The Poisson's ratio and shear modulus of 12 crystals that contain ruthenium were calculated with PBEsol, using the unnamed code, and are given in the table.

```
crystal    structure  Poisson's ratio  shear modulus (GPa)
NbPtRu2       P4/mmm             0.26                173.3
Zr2RuN3        P-3m1             0.26                169.4
Al3CuRu2      P4/mmm             0.26                102.9
Ga2Ru           Fddd             0.27                 98.7
Ta2Al5Ru      P4/mmm             0.28                 79.4
Ru4Si3C           R3             0.30                104.8
Sc4AlRu3       Im-3m             0.31                 60.9
CoRuMo2       P4/mmm             0.31                128.5
InRuPb          Imma             0.33                 37.5
TiPtRuSi2      I-4m2             0.34                 70.0
GaAgPtRu       F-43m             0.39                 47.2
PaInRu2      Heusler             0.44                 24.9
```

A higher shear modulus generally goes with a lower Poisson's ratio here, though not in every case. Compare CoRuMo2 and Ga2Ru. CoRuMo2 has a higher shear modulus (128.5 GPa vs 98.7 GPa), but its Poisson's ratio is higher: 0.31 vs 0.27.